We calculated the entropy at 298 K, shear modulus, volume per atom and elastic constant C13 of 10 crystals of space group I-4m2 with PET-OMAD-S, using UPET 0.3.1. The results are collected in the table.

| crystal | entropy at 298 K (J/(K·mol of atoms)) | shear modulus (GPa) | volume per atom (Å³) | C13 (GPa) |
|---|---|---|---|---|
| Ga2InSb3 | 41.3 | 22.9 | 30.48 | 35 |
| AlIn4Sb5 | 42.7 | 21.0 | 33.42 | 36 |
| ZnHg2Te3 | 49.9 | 14.8 | 32.29 | 38 |
| MgCd2Te2S | 41.5 | 12.5 | 30.48 | 38 |
| Ga2BSbAs2 | 30.4 | 38.7 | 21.00 | 52 |
| GaIn2P3 | 30.8 | 34.2 | 23.57 | 54 |
| AlIn2P3 | 28.8 | 33.7 | 23.61 | 56 |
| Al2GaAsP2 | 25.7 | 40.6 | 21.13 | 58 |
| Zn2CdO3 | 25.1 | 28.7 | 13.10 | 119 |
| TiSi2C3 | 11.6 | 76.3 | 11.22 | 135 |

As a tendency, a larger volume per atom went with a higher entropy at 298 K in this table. An exception to this was found in AlIn4Sb5 compared with ZnHg2Te3: 33.42 Å³ against 32.29 Å³ for the volume per atom, which is larger for AlIn4Sb5, but 42.7 J/(K·mol of atoms) against 49.9 J/(K·mol of atoms) for the entropy at 298 K, which is lower for AlIn4Sb5. These calculations said nothing about whether each crystal can be made. Some are known only on paper.